Listed are 12 crystals of three elements with their band gaps, as calculated in FLEUR MaX-R8.1 with LDA. The crystal structures had been relaxed with PBE+D3(BJ) beforehand. The mean atomic mass needed no calculation beyond the formula.

| crystal | structure | mean atomic mass (u) | band gap (eV) |
|---|---|---|---|
| TiNbS4 | C2/m | 44.84 | 0.000 |
| BaSnF4 | P4/nmm | 55.34 | 3.466 |
| HfNb3S8 | P-3m1 | 59.47 | 0.000 |
| LiTi3Se6 | P-3m1 | 62.44 | 0.000 |
| Ga2SeS | P-3m1 | 62.62 | 0.963 |
| GaAuCl4 | C2/m | 68.08 | 0.807 |
| W3SeS5 | Cm | 87.87 | 0.789 |
| SbSeBr | Pnma | 93.55 | 1.108 |
| BiSbBr6 | C2 | 101.27 | 2.163 |
| W3MoSe8 | P-6m2 | 106.60 | 0.762 |
| Ta4SeS | P4mm | 139.14 | 0.000 |
| Pt2SnTe6 | P-3m1 | 141.61 | 0.000 |

No clear relation between mean atomic mass and band gap was found in this table.